Table of calculated maximum atomic spin moment and density of states near the Fermi level for crystals that contain iron

The following table summarizes the maximum atomic spin moment and density of states near the Fermi level calculated for 7 crystals that contain iron, where every calculation used PBEsol+SOC in VASP 6.6.1. Structural relaxation preceded these calculations and was done with PBEsol.

| crystal | max. spin moment of an atom (μB) | DOS within 0.2 eV of the Fermi level (states/eV per atom) |
|---|---|---|
| FeNi (P4/mmm) | 2.532 | 0.6 |
| Ga2Fe4Co (R-3m) | 2.154 | 0.8 |
| FeCo3Si2 (C2/m) | 2.407 | 0.9 |
| Fe2Ni3Pd3 (Pm) | 2.751 | 1.0 |
| Fe2Ni2Pd5Si (P4/mmm) | 2.926 | 1.1 |
| Fe3Ni (C2/m) | 2.451 | 1.2 |
| MnFe (R-3m) | 0.256 | 1.6 |

The highest density of states near the Fermi level in the table is found for MnFe, at 1.6 states/eV per atom, and the lowest for FeNi, at 0.6 states/eV per atom. The data do not reveal a clear dependence of the maximum atomic spin moment on the density of states near the Fermi level.